For 14 crystals of space group I-4m2, the formation energy and volume per atom were calculated with MACE-MPA-0+D3(BJ), using MACE 0.3.16. The results are given in the table below.

| crystal | formation energy (eV/atom) | volume per atom (Å³) |
|---|---|---|
| Be4CdSe5 | -0.708 | 18.95 |
| ZrHfSi2O8 | -3.394 | 11.01 |
| YScAl2N4 | -1.463 | 10.80 |
| Al2Ga3Sb5 | -0.104 | 28.77 |
| BaCu4PbO4 | -1.061 | 15.67 |
| ZrHfSe4 | -1.187 | 25.13 |
| AlGa4Sb5 | -0.107 | 28.74 |
| ZrHfSiPbO8 | -2.708 | 12.55 |
| Hf2TiSiO8 | -3.412 | 11.57 |
| Al4GaP5 | -0.549 | 20.17 |
| AlGa2N3 | -0.932 | 11.07 |
| Ga3AsP2 | -0.377 | 21.09 |
| Ga5As2P3 | -0.371 | 21.26 |
| HfGeSn2O8 | -1.938 | 12.57 |

Among these crystals, the formation energy of Al2Ga3Sb5 is the highest, at -0.104 eV/atom. That of Hf2TiSiO8 is the lowest, at -3.412 eV/atom. On the whole, a higher formation energy goes together with a larger volume per atom in this table. An exception is found in Be4CdSe5 and ZrHfSe4: although the formation energy of Be4CdSe5 is higher (-0.708 eV/atom against -1.187 eV/atom), its volume per atom is smaller than that of ZrHfSe4 (18.95 Å³ against 25.13 Å³).